### Computed effective electron mass and minimum direct gap of single layers

Below are the effective electron mass and minimum direct gap of 7 single layers. These were computed, not measured. We used vdW-DF-C09 as run in SIESTA.

| crystal | electron mass (mₑ) | minimum direct gap (eV) |
|---|---|---|
| PtO2 | 1.35 | 2.2 |
| TiSeS | 0.83 | 0.4 |
| In2SbI | 0.67 | 1.1 |
| In2SbBr | 0.36 | 1.4 |
| In2SbCl | 0.28 | 1.3 |
| InS | 0.24 | 2.1 |
| In2SbF | 0.05 | 0.7 |

Of all the crystals, PtO2 reached the largest effective electron mass: 1.35 mₑ. In2SbF had the smallest effective electron mass: 0.05 mₑ. Knowing the minimum direct gap did not help to predict the effective electron mass here. The two were not clearly related. The mean effective electron mass was 0.34 mₑ for the 4 crystals that contain antimony. It was 0.81 mₑ for all other crystals.